This section reports the minimum direct gaps of 17 crystals of four elements. The values were calculated with VASP, using HSEsol. The geometries were taken from an earlier relaxation with HSE06. The column of mean atomic mass is given for reference and follows from the formula alone.

| crystal | structure | mean atomic mass (u) | minimum direct gap (eV) |
|---|---|---|---|
| Cd4HgTe4Se | Imm2 | 124.0 | 0.90 |
| MgSnPbSe3 | P3m1 | 97.9 | 0.58 |
| Al2CuAgTe4 | I-42m | 92.0 | 1.40 |
| AgSbSeS | R3m | 85.2 | 1.25 |
| InAgSeS | R3m | 83.4 | 0.57 |
| Al2CuAuSe4 | I-4 | 78.8 | 1.67 |
| AgAsSeS | R3m | 73.5 | 1.33 |
| ScAgSeS | R3m | 66.0 | 2.67 |
| Al4Sb2AsP | Cm | 57.2 | 1.60 |
| GaInCu2S4 | I-42m | 55.0 | 1.36 |
| Sr2TaAlO6 | Fm-3m | 47.9 | 5.11 |
| SrSc2HfO6 | P4/mmm | 45.2 | 2.99 |
| Sr2NbAlO6 | Fm-3m | 39.1 | 4.54 |
| Al4GaAsP4 | Cm | 37.6 | 2.50 |
| SrSc2ZrO6 | P4/mmm | 36.5 | 2.69 |
| Sr2VAlO6 | Fm-3m | 34.9 | 2.68 |
| CuCSN | R3m | 30.4 | 3.55 |

The minimum direct gaps range from 0.57 eV for InAgSeS to 5.11 eV for Sr2TaAlO6. An inverse relation between mean atomic mass and minimum direct gap is observed: a higher mean atomic mass mostly goes with a smaller minimum direct gap.

This does not hold for Sr2TaAlO6 compared with Sr2VAlO6. With a higher mean atomic mass, 47.9 u versus 34.9 u, Sr2TaAlO6 nonetheless has a larger minimum direct gap, 5.11 eV versus 2.68 eV. A mean minimum direct gap of 3.60 eV is obtained for the 5 crystals that contain strontium, compared with 1.61 eV for the others.